### Lattice parameter a and minimum direct gap of crystals with the antifluorite structure

This report covers 13 crystals with the antifluorite structure. Their lattice parameter a and minimum direct gap were obtained from MS2 calculations carried out with GPAW 26.7.0. The mean atomic mass is not a calculated property here. It is taken straight from the composition given by the formula.

```
crystal  a (Å)  mean atomic mass (u)  minimum direct gap (eV)
K2Te     8.147                    69                     2.71
Rb2Se    8.037                    83                     2.55
Rb2S     7.752                    68                     2.78
Na2Te    7.257                    58                     2.69
Na2Se    6.763                    42                     2.67
Li2Te    6.478                    47                     3.87
Mg2Ge    6.371                    40                     1.47
Mg2Si    6.320                    26                     2.44
Ca2C     6.272                    31                     0.33
Li2Se    5.967                    31                     4.16
Li2S     5.673                    15                     5.02
Mg2C     5.411                    20                     1.80
Li2O     4.619                    10                     5.51
```

K2Te has the largest lattice parameter a in the table, at 8.147 Å, and Li2O has the smallest lattice parameter a, at 4.619 Å. The lattice parameter a and the mean atomic mass broadly move together here. Where the lattice parameter a is larger, the mean atomic mass is mostly higher too. An example that breaks the trend is Mg2Si, which has a larger lattice parameter a than Li2Se (6.320 Å and 5.967 Å) but a mean atomic mass that is lower (26 u and 31 u). Averaged over the 4 crystals that contain lithium, the lattice parameter a is 5.684 Å. For the remaining crystals the average is 6.926 Å. The series Mg2C 5.411 Å, Mg2Si 6.320 Å, Mg2Ge 6.371 Å replaces one element by the one below it in its group, and the lattice parameter a goes up every time.